**Table of density and mean nearest-neighbour distance for crystals that contain oxygen**

The table lists the density and mean nearest-neighbour distance of 15 crystals that contain oxygen. I calculated all values with PET-MAD-S 1.6+D3(BJ) in UPET.

\begin{tabular}{lrr}
\hline
crystal & density (g/cm³) & mean nearest-neighbour distance (Å) \\
\hline
ThO2 (fluorite) & 10.0 & 2.42 \\
Hg2IO (C2/c) & 8.9 & 2.37 \\
NaTaO3 (P4/mbm) & 7.1 & 2.08 \\
Ga2O3 (Pbcn) & 6.7 & 1.93 \\
NbO2 (I4\_1/a) & 6.0 & 1.95 \\
Cs2TaNbO6 (Pmm2) & 5.9 & 2.10 \\
BaLa2TiO6 (R32) & 5.3 & 2.10 \\
TaVWMoO11 (R3m) & 5.2 & 1.77 \\
K2HgO2 (I4/mmm) & 5.0 & 2.22 \\
Na2TiMoO6 (R3) & 4.3 & 1.93 \\
LaScSi2O7 (C2) & 4.2 & 1.73 \\
Na2SrSnO4 (P-6m2) & 4.2 & 2.16 \\
NaV2HO6 (R3) & 3.5 & 1.69 \\
ScHO2 (Cmc2\_1) & 3.1 & 1.53 \\
TiSiO4 (P321) & 2.1 & 1.69 \\
\hline
\end{tabular}

Of the crystals in the table, ThO2 has the largest mean nearest-neighbour distance, at 2.42 Å, and ScHO2 has the smallest mean nearest-neighbour distance, at 1.53 Å. Where the mean nearest-neighbour distance is larger, the density is mostly higher too. Against this trend, Na2SrSnO4 has a density of 4.2 g/cm³, which is lower than the 6.7 g/cm³ of Ga2O3, although its mean nearest-neighbour distance of 2.16 Å is larger than the 1.93 Å of Ga2O3. I found a further exception in K2HgO2 and NaTaO3. The mean nearest-neighbour distance of K2HgO2 is larger (2.22 Å versus 2.08 Å for NaTaO3), but its density is lower than that of NaTaO3 (5.0 g/cm³ versus 7.1 g/cm³).

The calculations here do not establish that each crystal can be made. A few of them exist only on paper.